We begin with a table of 12 platinum-doped crystals, giving the substitution energy, distance to the site's neighbours, change in volume per atom and density of states near the Fermi level of each as calculated with PBEsol in the unnamed program.

\begin{tabular}{lrrrrrr}
\hline
crystal & crystal structure & defect & substitution energy (eV) & mean distance to neighbours (Å) & change in volume (\%) & DOS within 0.4 eV of the Fermi level (states/eV per atom) \\
\hline
TiAu & P4/nmm & Pt-doped, cell of 32 atoms & -0.6 & 2.95 & -0.31 & 0.612 \\
AlPd & CsCl type & Pt-doped, cell of 32 atoms & -0.2 & 2.64 & 0.11 & 0.337 \\
Ti & hcp & Pt-doped, cell of 36 atoms & -1.7 & 2.85 & -0.66 & 1.312 \\
FeCoNi & I4mm & Pt-doped, cell of 27 atoms & -0.3 & 2.53 & 2.07 & 1.091 \\
Mn2Fe2Co & I4mm & Pt-doped, cell of 25 atoms & -0.1 & 2.53 & 1.18 & 1.206 \\
Ir3W & P6\_3/mmc & Pt-doped, cell of 24 atoms & 0.4 & 2.74 & 0.29 & 0.587 \\
TaPd3 & I4/mmm & Pt-doped, cell of 36 atoms & -0.4 & 2.77 & 0.10 & 0.390 \\
FeNi3 & I4/mmm & Pt-doped, cell of 32 atoms & -0.2 & 2.53 & 1.65 & 0.976 \\
Ti2Pd & I4/mmm & Pt-doped, cell of 27 atoms & -0.8 & 2.71 & -0.04 & 0.757 \\
Co3W & P6\_3/mmc & Pt-doped, cell of 24 atoms & 0.0 & 2.57 & 2.15 & 0.827 \\
NiSi & P2\_13 & Pt-doped, cell of 32 atoms & 0.4 & 2.50 & 1.94 & 0.372 \\
RhMo & R-3m & Pt-doped, −1\% biaxial strain in the (0001) plane, cell of 32 atoms & -0.3 & 2.73 & 0.18 & 0.945 \\
\hline
\end{tabular}

The change in volume per atom and the distance to the site's neighbours broadly move in opposite directions: the crystals with a larger change in volume per atom are, for the most part, those with a smaller distance to the site's neighbours. Compare Pt-doped Ir3W with Pt-doped AlPd: Pt-doped Ir3W has the larger change in volume per atom, 0.29 % as against 0.11 %, and yet its distance to the site's neighbours (2.74 Å) is larger than that of Pt-doped AlPd (2.64 Å). The defects considered carry no charge, and the energies assume that atoms are exchanged with the pure elements.